## Table of formation energy, density and band gap: crystals of space group I-42d

Using GPAW 26.7.0 and WC, the formation energy, density and band gap were calculated for 8 crystals of space group I-42d. The results are tabulated below. The mean atomic mass is not a calculated result but follows directly from the chemical formula.

\begin{tabular}{lrrrr}
\hline
crystal & formation energy (eV/atom) & mean atomic mass (u) & density (g/cm³) & band gap (eV) \\
\hline
LiGaS2 & -1.0336 & 35.2 & 2.9 & 2.9 \\
MgGeP2 & -0.3108 & 39.7 & 3.0 & 1.3 \\
Al2CO & -1.2651 & 20.5 & 3.0 & 1.8 \\
AlAgS2 & -0.7700 & 49.7 & 4.0 & 1.8 \\
LiGaSe2 & -0.8835 & 58.7 & 4.2 & 2.1 \\
CdSnSb2 & 0.0047 & 118.7 & 5.8 & 0.0 \\
GePbP2 & 0.1091 & 85.4 & 6.2 & 0.0 \\
AgBO2 & -1.4333 & 37.7 & 6.8 & 1.2 \\
\hline
\end{tabular}

Taken as a whole, the entries with a higher density show a smaller band gap in most cases. One departure concerns LiGaSe2 and MgGeP2. The density is 4.2 g/cm³ for LiGaSe2 and 3.0 g/cm³ for MgGeP2, while the band gap is 2.1 eV and 1.3 eV respectively, so the band gap of LiGaSe2 is larger despite the higher density.